For 8 crystals that contain platinum, the Fermi velocity and net spin moment per atom were calculated with r2SCAN using the unnamed plane-wave code, and the results are collected below.

```
crystal     structure  mean Fermi velocity (×10⁵ m/s)  net moment per atom (μB)
Ni2Pt          I4/mmm                            3.49                       0.6
FePt3      Cu3Au type                            4.03                       1.2
MnPtSb   half-Heusler                            8.15                       1.4
Co3Pt      Cu3Au type                            4.16                       1.6
TiPtSi   half-Heusler                            2.10                       0.1
FeCoPt2        P4/mmm                            5.59                       1.5
Ti2VPt        Heusler                            2.82                       0.2
MnPt        CsCl type                            7.44                       2.3
```

The Fermi velocity ranges from 2.10 ×10⁵ m/s for TiPtSi up to 8.15 ×10⁵ m/s for MnPtSb. In general, where the net spin moment per atom is larger, the Fermi velocity is higher too, with some exceptions. Co3Pt does not fit this tendency. Its net spin moment per atom is larger than that of MnPtSb (1.6 μB against 1.4 μB), yet its Fermi velocity is lower (4.16 ×10⁵ m/s against 8.15 ×10⁵ m/s).